In the table, 11 point defects in crystals that contain titanium appear with their density of states near the Fermi level and maximum atomic spin moment. Each value was calculated with PBEsol in SIESTA. Before these calculations, the crystal structures had been relaxed with PBE.

```
crystal     crystal structure                      defect  DOS within 0.4 eV of the Fermi level (states/eV per atom)  max. spin moment of an atom (μB)
Ti4Al11Ni                P4mm                    9.09% Si                                                       0.49                              0.00
Ti4VCN4                   R3m                       25% O                                                       0.50                              1.32
TiVSi4                 P2_1/m  Cr-doped, cell of 24 atoms                                                       0.48                              1.51
Cs2TiPS                  Pmmm  Se-doped, cell of 25 atoms                                                       0.72                              1.48
Ti3Al2W3C4              P-3m1                    16.7% Fe                                                       0.40                              2.76
Ti4AlCdC2               P-6m2  Fe-doped, cell of 32 atoms                                                       0.67                              2.72
Hf2TiVN4                 P2/m  Bi-doped, cell of 32 atoms                                                       0.37                              1.68
TiNiSi2                P4/mmm  Fe-doped, cell of 32 atoms                                                       0.55                              1.00
TiAl5CoMo              P4/mmm  Sc-doped, cell of 32 atoms                                                       0.66                              0.92
Ti3NiCu2S8               R-3m  Pd-doped, cell of 28 atoms                                                       0.45                              0.63
TiAu4                    I4/m  Mo-doped, cell of 30 atoms                                                       0.60                              1.53
```

Sorting the crystals by density of states near the Fermi level left their maximum atomic spin moment values in no recognisable order.